Below are 11 crystals of two elements with their Fermi velocity, density, volume per atom and density of states near the Fermi level. I computed every value in GPAW 26.7.0 at the r2SCAN level.

```
crystal	structure	mean Fermi velocity (×10⁵ m/s)	density (g/cm³)	volume per atom (Å³)	DOS within 0.2 eV of the Fermi level (states/eV per atom)
GeSb	CsCl type	14.80	7.149	22.575	0.50
LuPd	CsCl type	8.53	11.692	19.981	0.51
Al2In	CdI2 type	13.59	4.810	19.422	0.40
ScGa2	P6/mmm	6.16	5.817	17.546	0.36
GaSi	I-4m2	11.73	4.773	17.013	0.41
Nb3Cu	Cu3Au type	3.78	8.596	16.529	1.23
TiW	R-3m	3.91	11.650	16.513	1.39
LiAs	P4/mmm	13.93	4.207	16.155	0.24
PtRh	R-3m	4.27	16.841	14.691	1.65
TiNi	CsCl type	3.60	6.630	13.345	1.26
VMn3	Cu3Au type	3.67	7.952	11.264	1.37
```

On the whole, a higher Fermi velocity goes with a larger volume per atom in this table. Against this tendency, the volume per atom of LiAs (16.155 Å³) is smaller than that of ScGa2 (17.546 Å³), although LiAs has a higher Fermi velocity (13.93 ×10⁵ m/s against 6.16 ×10⁵ m/s).